The net spin moment per atom and degree of spin polarisation near the Fermi level of 7 crystals of two elements are given in the table below. None of these values is measured: each was calculated with r2SCAN in GPAW. Before these calculations, the structures were relaxed using a different method, PBE.

| crystal | net moment per atom (μB) | degree of spin polarisation (%) |
|---|---|---|
| Fe3Pd (Cu3Au type) | 2.30 | 70.05 |
| FeNi (CsCl type) | 1.90 | 78.38 |
| FePd (NiAs type) | 1.68 | 67.91 |
| CrN (rock salt) | 1.46 | 74.53 |
| MnAl (P4/mmm) | 1.29 | 46.04 |
| FeSn2 (P4/mmm) | 0.69 | 30.23 |
| VAu4 (I4/m) | 0.45 | 49.79 |

Of the crystals in the table, FeNi has the highest degree of spin polarisation near the Fermi level (78.38 %) and FeSn2 has the lowest degree of spin polarisation near the Fermi level (30.23 %). The data suggest that the degree of spin polarisation near the Fermi level tends to increase with the net spin moment per atom, even if not every crystal follows this. One exception concerns Fe3Pd and FeNi. The net spin moment per atom is larger for Fe3Pd (2.30 μB) than for FeNi (1.90 μB), while the degree of spin polarisation near the Fermi level of Fe3Pd, at 70.05 %, is lower than that of FeNi, at 78.38 %.